# Table of maximum shift of a host atom and defect formation energy, oxygen interstitials

This table holds calculated maximum shift of a host atom and defect formation energy for 11 oxygen interstitials. The method was PET-OMat-S, and the program was UPET 0.3.1.

```
crystal	crystal structure	defect	max. shift of a host atom (Å)	defect formation energy (eV)
Zr4O	R-3	O interstitial, cell of 31 atoms	0.04	0.388
Ti2O	CdI2 type	O interstitial, cell of 28 atoms	0.09	1.029
TiO	P-62m	O interstitial, cell of 37 atoms	0.10	2.257
GeO2	P4_2/mnm	O interstitial, −2% biaxial strain in the (001) plane, cell of 25 atoms	0.59	6.348
CuO	P4_2/mmc	O interstitial, cell of 33 atoms	0.69	2.818
RuO2	P4_2/mnm	O interstitial, cell of 25 atoms	0.69	4.562
CdO	rock salt	O interstitial, cell of 33 atoms	0.71	3.495
ZnO	zinc blende	O interstitial, cell of 33 atoms	0.71	4.800
SnO2	P4_2/mnm	O interstitial, cell of 25 atoms	0.73	4.876
Ta2O5	C2/c	O interstitial, cell of 29 atoms	0.73	5.818
La2O3	Ia-3	O interstitial, cell of 41 atoms	1.23	6.249
```

A larger maximum shift of a host atom usually goes with a higher defect formation energy in this table. Compare the O interstitial in CdO and the O interstitial in GeO2. The O interstitial in CdO has the larger maximum shift of a host atom, 0.71 Å against 0.59 Å. Its defect formation energy, 3.495 eV, is still lower than the 6.348 eV of the O interstitial in GeO2. The maximum shift of a host atom spans from 0.04 Å for the O interstitial in Zr4O to 1.23 Å for the O interstitial in La2O3. Neutral defects only. The reference for exchanged atoms is the pure elements.